The table below lists the calculated density, formation energy and mean nearest-neighbour distance of 10 crystals that contain carbon. All values were obtained with PBE in VASP 6.6.1.

```
crystal,density (g/cm³),formation energy (eV/atom),mean nearest-neighbour distance (Å)
ZrHf2C3 (Cmmm),10.541,-0.9827,2.3287
Ca2Si3C (R32),2.723,-0.1098,2.3054
Zr3Hf3C2N4 (Amm2),10.081,-1.5390,2.2830
Hf6CN5 (P-3m1),13.503,-1.6521,2.2678
TaVCN (P3m1),10.508,-0.6457,2.1504
V4C (Pm-3m),5.730,-0.1394,2.1490
Si4C (Cm),2.628,0.1335,2.0461
TiCrC (R3m),5.428,-0.3777,2.0086
Si2Sn3C3 (Amm2),5.020,0.8310,2.0065
RuC2 (Pmmn),7.047,0.4658,1.6991
```

The values of the density span from 2.628 g/cm³, found for Si4C, to 13.503 g/cm³, found for Hf6CN5. There is a broad tendency for the formation energy to be lower in crystals whose density is higher. An exception is Si2Sn3C3: its density is higher than that of Si4C (5.020 g/cm³ against 2.628 g/cm³), yet its formation energy is higher (0.8310 eV/atom against 0.1335 eV/atom). The 3 crystals that contain hafnium have a mean density of 11.375 g/cm³, while the others average 5.583 g/cm³.

With PBE, calculated volumes are usually a little larger than measured ones, so the densities come out slightly low.